**Calculated formation energy, band gap and effective electron mass of crystals of four elements**

This table gives calculated formation energy, band gap and effective electron mass for 6 crystals of four elements. The calculations used r2SCAN and were run in GPAW 26.7.0. The mean atomic mass is set by the formula alone, not by the calculations.

\begin{tabular}{lrrrrr}
\hline
crystal & structure & mean atomic mass (u) & formation energy (eV/atom) & band gap (eV) & electron mass (mₑ) \\
\hline
CsSnI2Br & Imma & 117.06 & -1.2911 & 0.441 & 0.1 \\
Al2BSbAs2 & I-4m2 & 56.06 & -0.0514 & 0.482 & 0.2 \\
Cs2AgSbI6 & Fm-3m & 125.69 & -1.1102 & 0.604 & 0.2 \\
BaAl2SnO6 & I-42m & 40.60 & -2.5319 & 1.397 & 0.3 \\
MgZn3Se2S2 & Cmm2 & 55.31 & -1.0692 & 2.401 & 0.2 \\
ZrHfTi2O8 & P422 & 41.12 & -3.5096 & 3.402 & 3.4 \\
\hline
\end{tabular}

ZrHfTi2O8 has the largest band gap in the table, at 3.402 eV. CsSnI2Br has the smallest band gap, at 0.441 eV. Crystals with a larger band gap tend to have a larger effective electron mass as well. The tendency does not hold for MgZn3Se2S2 and BaAl2SnO6. With 2.401 eV, MgZn3Se2S2 has a larger band gap than BaAl2SnO6 (1.397 eV), while its effective electron mass, 0.2 mₑ, is smaller than that of BaAl2SnO6 (0.3 mₑ). These calculations do not show whether all of these crystals can be made. Some of them exist only on paper.